For 12 crystals of two elements, the shear modulus, elastic constant C44 and density were obtained from LDA calculations in SIESTA 5.4.2 and are collected in the following table.

```
crystal,shear modulus (GPa),C44 (GPa),density (g/cm³)
Mg3P (Cu3Au type),19,25.81,2.346
SiC (P6_3mc),193,163.57,3.243
YP (rock salt),66,47.26,4.631
Li3Bi (Fm-3m),27,48.44,5.385
MnNi (CsCl type),57,120.51,8.321
RuSi (P2_13),116,147.55,8.400
SnBi (rock salt),24,11.56,8.998
FeNi3 (Cu3Au type),124,181.99,9.404
Ga2Au (antifluorite),17,24.08,10.107
ZnIr (CsCl type),106,158.01,16.331
GaAu3 (Cu3Au type),17,26.48,16.609
ScIr3 (Cu3Au type),133,200.13,17.869
```

No clear relation between the density and the elastic constant C44 is apparent in this table. A similar density does not imply a similar elastic constant C44, as shown by ZnIr (16.331 g/cm³, 158.01 GPa) and GaAu3 (16.609 g/cm³, 26.48 GPa).